Calculations with r2SCAN in VASP were carried out for 12 point defects in crystals that contain oxygen. The table lists the resulting defect formation energy, maximum atomic spin moment and maximum gap near the Fermi level.

```json
[
  {"crystal": "BiVO4", "crystal structure": "I4_1/a", "defect": "V interstitial, cell of 25 atoms", "defect formation energy (eV)": -0.24, "max. spin moment of an atom (μB)": 1.45, "max. gap near the Fermi level (eV)": 1.142},
  {"crystal": "YNbO4", "crystal structure": "P2_1", "defect": "Li interstitial, cell of 25 atoms", "defect formation energy (eV)": -0.24, "max. spin moment of an atom (μB)": 0.42, "max. gap near the Fermi level (eV)": 2.708},
  {"crystal": "ZrHf2TiO8", "crystal structure": "P-42m", "defect": "Hf vacancy, cell of 23 atoms", "defect formation energy (eV)": 17.83, "max. spin moment of an atom (μB)": 0.54, "max. gap near the Fermi level (eV)": 2.811},
  {"crystal": "LaYH6O6", "crystal structure": "P-6", "defect": "Li interstitial, cell of 29 atoms", "defect formation energy (eV)": 0.63, "max. spin moment of an atom (μB)": 0.06, "max. gap near the Fermi level (eV)": 3.172},
  {"crystal": "Sc2TaNbO8", "crystal structure": "P2", "defect": "Nb interstitial, cell of 25 atoms", "defect formation energy (eV)": 3.81, "max. spin moment of an atom (μB)": 0.97, "max. gap near the Fermi level (eV)": 2.208},
  {"crystal": "Na7Al3O8", "crystal structure": "P-1", "defect": "Al vacancy (site 3 of 3), cell of 35 atoms", "defect formation energy (eV)": 12.15, "max. spin moment of an atom (μB)": 0.73, "max. gap near the Fermi level (eV)": 2.014},
  {"crystal": "LaYO3", "crystal structure": "P3m1", "defect": "Y vacancy, cell of 29 atoms", "defect formation energy (eV)": 13.94, "max. spin moment of an atom (μB)": 0.59, "max. gap near the Fermi level (eV)": 3.934},
  {"crystal": "MgZnSiO4", "crystal structure": "Imma", "defect": "Si vacancy, cell of 27 atoms", "defect formation energy (eV)": 12.39, "max. spin moment of an atom (μB)": 0.42, "max. gap near the Fermi level (eV)": 2.793},
  {"crystal": "HfTi3O8", "crystal structure": "C222", "defect": "O vacancy (site 1 of 3), cell of 35 atoms", "defect formation energy (eV)": 5.99, "max. spin moment of an atom (μB)": 0.00, "max. gap near the Fermi level (eV)": 2.462},
  {"crystal": "Zr2HfTiO8", "crystal structure": "I-4", "defect": "Zr vacancy (4-fold site), cell of 23 atoms", "defect formation energy (eV)": 17.33, "max. spin moment of an atom (μB)": 0.60, "max. gap near the Fermi level (eV)": 2.619},
  {"crystal": "MgZnO2", "crystal structure": "C2/m", "defect": "Zn vacancy (site 1 of 2), cell of 23 atoms", "defect formation energy (eV)": 4.94, "max. spin moment of an atom (μB)": 0.22, "max. gap near the Fermi level (eV)": 3.024},
  {"crystal": "Al2CoO4", "crystal structure": "spinel", "defect": "O vacancy, cell of 55 atoms", "defect formation energy (eV)": 6.54, "max. spin moment of an atom (μB)": 2.64, "max. gap near the Fermi level (eV)": 1.451}
]
```

In most cases, the crystals with the larger maximum atomic spin moment showed the smaller maximum gap near the Fermi level. Against the tendency, the Y vacancy in LaYO3 shows a larger maximum atomic spin moment than the O vacancy in HfTi3O8 (0.59 μB vs. 0.00 μB), while its maximum gap near the Fermi level is larger (3.934 eV vs. 2.462 eV). The 3 crystals that contain yttrium had a mean maximum gap near the Fermi level of 3.271 eV, the others one of 2.280 eV.

Only neutral defects were considered. The energies given assumed that atoms were exchanged with the pure elements.